The table lists mean nearest-neighbour distance and Young's modulus for 9 crystals of space group Cc, calculated with PET-OMAD-S in UPET 0.3.1. The mean atomic mass follows directly from the composition and was not calculated.

| crystal | mean atomic mass (u) | mean nearest-neighbour distance (Å) | Young's modulus (GPa) |
|---|---|---|---|
| Sr2Hf2Pb2As | 145.93 | 2.87 | 58 |
| MgAg2SnTe3S | 96.70 | 2.58 | 35 |
| ZnWSe4 | 94.18 | 2.43 | 39 |
| Si2Ge3Sn | 65.46 | 2.43 | 89 |
| In2S3 | 65.16 | 2.46 | 31 |
| Ga2S3 | 47.13 | 2.25 | 60 |
| Al4As3P | 45.46 | 2.41 | 95 |
| YScAlN3 | 33.81 | 1.99 | 138 |
| Al2S3 | 30.03 | 2.23 | 64 |

The Young's modulus is highest for YScAlN3, at 138 GPa, and lowest for In2S3, at 31 GPa. Crystals with a higher Young's modulus mostly have a smaller mean nearest-neighbour distance.

The trend fails for Sr2Hf2Pb2As against In2S3. Young's modulus: 58 GPa and 31 GPa. Mean nearest-neighbour distance: 2.87 Å and 2.46 Å. So Sr2Hf2Pb2As has the higher Young's modulus, yet its mean nearest-neighbour distance is larger. Split by whether they contain aluminium, the crystals give mean Young's modulus values of 99 GPa (3 crystals) and 52 GPa (the rest).